Table of band gap, elastic constant C33 and Debye temperature for crystals that contain tellurium

The band gap, elastic constant C33 and Debye temperature in this table rest on calculations with PBEsol in the unnamed code and cover 11 crystals that contain tellurium.

| crystal | band gap (eV) | C33 (GPa) | elastic Debye temperature (K) |
|---|---|---|---|
| Hg4Te3Se (P-4m2) | 0.0 | 53 | 137.9 |
| Hg3TeSeS (P3m1) | 0.0 | 80 | 145.1 |
| Sn8Te4SeS3 (R-3m) | 0.0 | 73 | 244.3 |
| MgHg2Te3 (P3m1) | 0.0 | 62 | 143.7 |
| Cd5HgTe6 (P3m1) | 0.3 | 71 | 153.4 |
| MgCd5Te4Se2 (P3m1) | 0.4 | 71 | 165.3 |
| MgHgTe2 (I-42d) | 0.8 | 50 | 151.1 |
| Zn5Cd2Te7 (R3m) | 0.8 | 90 | 200.2 |
| CaIn2Te4 (I-4) | 1.1 | 12 | 109.2 |
| SrMnTeO6 (P312) | 1.1 | 121 | 442.7 |
| ZnTe (R3m) | 1.3 | 98 | 223.4 |

The elastic constant C33 and the Debye temperature mostly rise together: a higher elastic constant C33 usually comes with a higher Debye temperature. One exception involves Hg3TeSeS and MgCd5Te4Se2. The elastic constant C33 of Hg3TeSeS (80 GPa) exceeds that of MgCd5Te4Se2 (71 GPa), while its Debye temperature (145.1 K) is lower than that of MgCd5Te4Se2 (165.3 K). The elastic constant C33 ranges from 12 GPa for CaIn2Te4 to 121 GPa for SrMnTeO6.